Table of densities for crystals that contain germanium

Below are the densities of 11 crystals that contain germanium. They were calculated, not measured. The method was PBE, and the program was VASP 6.6.1. The column of mean atomic mass was not calculated. It is derived from each formula.

\begin{tabular}{lrr}
\hline
crystal & density (g/cm³) & mean atomic mass (u) \\
\hline
TaPd2Ge3 (P4/mmm) & 10.34 & 101.9 \\
ZrPd3Ge2 (P-3m1) & 9.33 & 92.6 \\
ZrHf2Ge2 (P6\_3/mmc) & 8.68 & 118.7 \\
Zr7Ge (Im-3m) & 6.76 & 88.9 \\
Co4Ge (Pm-3m) & 6.54 & 61.7 \\
Ti2Nb2Ge (I4/mmm) & 6.38 & 70.8 \\
Ge3SnO8 (Cmmm) & 6.16 & 38.7 \\
Ge4S (R-3m) & 4.14 & 64.5 \\
SiGeTe2S2 (P6/mmm) & 3.84 & 70.0 \\
K2Ge (I4/mmm) & 2.12 & 50.3 \\
Be6Ge (Pm-3m) & 1.80 & 18.1 \\
\hline
\end{tabular}

Crystals with a higher density mostly have a higher mean atomic mass as well. Compare Co4Ge with SiGeTe2S2. Co4Ge has the higher density of the two, 6.54 g/cm³ against 3.84 g/cm³. Its mean atomic mass is still lower, 61.7 u against 70.0 u. This pair is an exception. SiGeTe2S2 has the heavier atoms of the two. It is nevertheless the less dense one. Its atoms take up more room: 30.3 Å³ against 15.7 Å³ for Co4Ge. Density is mean atomic mass over volume per atom. The larger volume therefore explains the difference. Taken together, the 3 crystals that contain zirconium average 8.26 g/cm³ in density. The remaining crystals average 5.17 g/cm³. With PBE, volumes are usually slightly overestimated. This makes densities slightly too low.